We calculated the shear modulus, volume per atom and Debye temperature of 18 crystals of space group Pm that contain sulfur with PET-MAD-S 1.6, using UPET 0.3.1, and collect the results in the table below.

| crystal | shear modulus (GPa) | volume per atom (Å³) | elastic Debye temperature (K) |
|---|---|---|---|
| Cd6TeSe3S2 | 15.00 | 28.6 | 183.77 |
| ZnCd3TeSeS2 | 17.27 | 26.9 | 203.61 |
| Zr2SbAs3S12 | 6.47 | 28.7 | 161.61 |
| Hg6TeSe3S2 | 12.52 | 29.4 | 139.00 |
| Zn4TeSeS2 | 29.13 | 22.5 | 286.84 |
| Cs4Hg2Te3S | 4.17 | 46.0 | 86.35 |
| Cs4Hg2TeS3 | 3.74 | 40.2 | 86.76 |
| CuAg3Sb4S8 | 12.61 | 23.2 | 185.07 |
| Zr2As3S12N | 10.54 | 25.2 | 214.04 |
| Zn8Te5Se2S | 25.66 | 25.8 | 244.25 |
| Pt2Te2SeS | 23.31 | 23.5 | 186.66 |
| Zn8Te3Se3S2 | 27.61 | 24.0 | 265.01 |
| Mg4Te2SeS | 14.78 | 28.7 | 229.47 |
| Sn2Te2SeS | 10.46 | 29.6 | 146.27 |
| ZnCd3TeSe2S | 18.07 | 27.7 | 202.05 |
| Bi4Se3SI4 | 6.26 | 34.4 | 100.41 |
| Mg6Al3BS12 | 25.93 | 20.0 | 406.15 |
| Mg6AlB3S12 | 28.48 | 19.0 | 433.71 |

- Values of the shear modulus span the interval between 3.74 GPa, found for Cs4Hg2TeS3, and 29.13 GPa, found for Zn4TeSeS2.
- For the majority of entries, a crystal whose shear modulus is higher than that of another also has a higher Debye temperature.
- Comparing Cd6TeSe3S2 and Zr2As3S12N shows a deviation from this behaviour, since Cd6TeSe3S2 combines a higher shear modulus (15.00 GPa against 10.54 GPa) with a Debye temperature that is lower (183.77 K against 214.04 K).
- The mean shear modulus is 6.81 GPa among the 3 crystals that contain mercury and 18.11 GPa among the remaining ones.
- The shear modulus of Zn8Te5Se2S (25.66 GPa) is close to that of Mg6Al3BS12 (25.93 GPa), while the Debye temperature of Zn8Te5Se2S (244.25 K) departs clearly from that of Mg6Al3BS12 (406.15 K).